For 17 crystals of three elements, the bulk modulus, Poisson's ratio and volume per atom given below were calculated with PET-MAD-S 1.6 in UPET 0.3.1.

| crystal | structure | bulk modulus (GPa) | Poisson's ratio | volume per atom (Å³) |
|---|---|---|---|---|
| Ge4Pb7C3 | R3m | 54.1 | 0.3084 | 26.3 |
| HfTiN2 | P-6m2 | 234.2 | 0.1826 | 10.5 |
| Ni2SO | P4/mmm | 166.4 | 0.3553 | 10.8 |
| In6AsP5 | C222 | 62.9 | 0.3022 | 26.2 |
| AlCu2Ag | Imm2 | 119.8 | 0.3353 | 13.6 |
| Sc3Al2N5 | C2/m | 212.5 | 0.1844 | 10.2 |
| AlIn2N3 | I-4m2 | 159.8 | 0.2925 | 13.7 |
| Al3Sb2As | Imm2 | 55.4 | 0.2602 | 27.2 |
| TiNbSi4 | Amm2 | 139.8 | 0.2260 | 14.4 |
| Al3As2P | I-4m2 | 70.9 | 0.2516 | 22.1 |
| SrCd3F8 | Pm-3m | 100.7 | 0.3670 | 13.7 |
| LuAl3C3 | P6_3/mmc | 149.8 | 0.1440 | 12.1 |
| YAlN2 | R-3m | 186.8 | 0.2610 | 11.4 |
| MgHgS2 | R3m | 55.8 | 0.3692 | 24.4 |
| CsTlBr2 | P-3m1 | 15.1 | 0.3367 | 42.5 |
| Zr2TiIn | P4/mmm | 86.9 | 0.3302 | 21.4 |
| ZrCuN2 | P3m1 | 204.2 | 0.3459 | 11.8 |

The bulk modulus broadly decreases as the volume per atom increases across the table. The trend does not hold for ZrCuN2 relative to Ni2SO. The volume per atom is larger for ZrCuN2 (11.8 Å³) than for Ni2SO (10.8 Å³), while the bulk modulus is higher for ZrCuN2 (204.2 GPa) than for Ni2SO (166.4 GPa). Crystals that contain nitrogen, 5 in number, average 199.5 GPa in bulk modulus, while the remainder average 89.8 GPa.